Table of calculated density of states near the Fermi level and work function for films with (110) faces

The following table contains 8 films with (110) faces. For each, the density of states near the Fermi level and work function were computed with PBEsol in SIESTA 5.4.2. The geometries were taken from an earlier relaxation carried out with r2SCAN.

| crystal | crystal structure | film | DOS within 0.2 eV of the Fermi level (states/eV per atom) | work function (eV) |
|---|---|---|---|---|
| PdPt(110) | P4/mmm | 9.7 Å | 1.78 | 5.4 |
| Al5Co4Ru(110) | P4/mmm | 8.1 Å | 0.86 | 4.8 |
| Ta8Au(110) | I4/mmm | 20.4 Å | 0.93 | 4.4 |
| TiAlNi2(110) | Heusler | 4.1 Å | 1.10 | 4.0 |
| MgSc(110) | CsCl type | 7.6 Å | 1.56 | 3.2 |
| SrSi2(110) | I4_1/amd | 14.0 Å | 0.34 | 3.0 |
| YAg(110) | CsCl type | 12.7 Å | 0.78 | 2.9 |
| LaC2(110) | I4/mmm | 5.5 Å | 0.33 | 2.2 |

Crystals with a higher density of states near the Fermi level tend to have a larger work function as well, although the relation is not strict. Not every pair follows the trend, however. MgSc(110) has a higher density of states near the Fermi level than Al5Co4Ru(110), with 1.56 states/eV per atom compared with 0.86 states/eV per atom, but its work function of 3.2 eV is smaller than the 4.8 eV of Al5Co4Ru(110).